The table below lists the minimum direct gap and effective hole mass of 9 crystals that contain sulfur, all calculated with PBE+D3 in PySCF 2.15.1. A prior relaxation with PBE+D3(BJ) fixes the crystal structures used here.

```json
[
  {"crystal": "In2SeS", "structure": "P-3m1", "minimum direct gap (eV)": 0.52, "hole mass (mₑ)": 0.17},
  {"crystal": "HgSnS3", "structure": "R-3", "minimum direct gap (eV)": 0.61, "hole mass (mₑ)": 0.42},
  {"crystal": "Bi3SbS6", "structure": "R3m", "minimum direct gap (eV)": 0.45, "hole mass (mₑ)": 0.33},
  {"crystal": "In2SeS", "structure": "P6_3mc", "minimum direct gap (eV)": 0.53, "hole mass (mₑ)": 0.19},
  {"crystal": "Ga4Te3S", "structure": "P3m1", "minimum direct gap (eV)": 0.49, "hole mass (mₑ)": 0.29},
  {"crystal": "GaInS2", "structure": "Pm", "minimum direct gap (eV)": 0.98, "hole mass (mₑ)": 0.31},
  {"crystal": "SnS2", "structure": "CdI2 type", "minimum direct gap (eV)": 1.55, "hole mass (mₑ)": 0.63},
  {"crystal": "Ga4SeS3", "structure": "P3m1", "minimum direct gap (eV)": 1.32, "hole mass (mₑ)": 0.35},
  {"crystal": "In4Se3S", "structure": "Cm", "minimum direct gap (eV)": 0.40, "hole mass (mₑ)": 0.15}
]
```

Crystals with a larger minimum direct gap mostly have a larger effective hole mass as well. With a minimum direct gap of 0.53 eV, In2SeS (P6_3mc) outranks Bi3SbS6 at 0.45 eV. Its effective hole mass, however, comes out smaller: 0.19 mₑ for In2SeS (P6_3mc) against 0.33 mₑ for Bi3SbS6. The 4 crystals that contain indium have a mean effective hole mass of 0.21 mₑ, while the others average 0.40 mₑ. The largest effective hole mass belongs to SnS2 (0.63 mₑ) and the smallest to In4Se3S (0.15 mₑ).